Defect formation energy, outward shift of the neighbours and maximum shift of a host atom of point defects in crystals that contain indium

For 9 point defects in crystals that contain indium, we calculated the defect formation energy, outward shift of the neighbours and maximum shift of a host atom with PET-OMAD-S in UPET, and the results are gathered in the table below.

| crystal | crystal structure | defect | defect formation energy (eV) | mean outward shift of neighbours (Å) | max. shift of a host atom (Å) |
|---|---|---|---|---|---|
| Sc5InN6 | C2/m | N vacancy (next to 1 In and 5 Sc), cell of 35 atoms | 2.95 | 0.02 | 0.42 |
| Ga3In4AsP6 | Cm | P vacancy (site 2 of 6), cell of 27 atoms | 2.46 | −0.16 | 0.41 |
| In2AsP | P-4m2 | As vacancy, cell of 31 atoms | 2.25 | −0.36 | 0.48 |
| In4As3P | I-42m | As vacancy (site 2 of 2), cell of 31 atoms | 2.25 | −0.09 | 0.58 |
| InAlSb2 | P-4m2 | Al vacancy, cell of 31 atoms | 2.14 | −0.41 | 0.43 |
| RbIn2Au4 | I4/mcm | Au-on-In antisite, cell of 28 atoms | 0.66 | −0.01 | 0.06 |
| GaInTe2 | R-3m | Ga vacancy, cell of 27 atoms | 0.38 | 0.02 | 0.07 |
| InAgAu3 | P3m1 | Au-on-Ag antisite, cell of 30 atoms | 0.01 | −0.01 | 0.16 |
| ScInCu2O4 | P-3m1 | Sc-on-In antisite, −1% biaxial strain in the (0001) plane, cell of 32 atoms | −4.81 | −0.05 | 0.05 |

There is a general tendency for the defect formation energy to be higher in crystals whose maximum shift of a host atom is larger. Not every pair follows this. Although the As vacancy in In4As3P has a larger maximum shift of a host atom than the N vacancy in Sc5InN6 (0.58 Å against 0.42 Å), its defect formation energy is lower (2.25 eV against 2.95 eV). The largest maximum shift of a host atom in the table belongs to the As vacancy in In4As3P (0.58 Å). The smallest maximum shift of a host atom belongs to the Sc-on-In antisite in ScInCu2O4 (0.05 Å). Averaged over the 3 crystals that contain phosphorus, the maximum shift of a host atom is 0.49 Å, compared with 0.20 Å for the remaining crystals.

All defects considered here are neutral. Their energies are given for atoms exchanged with the pure elements.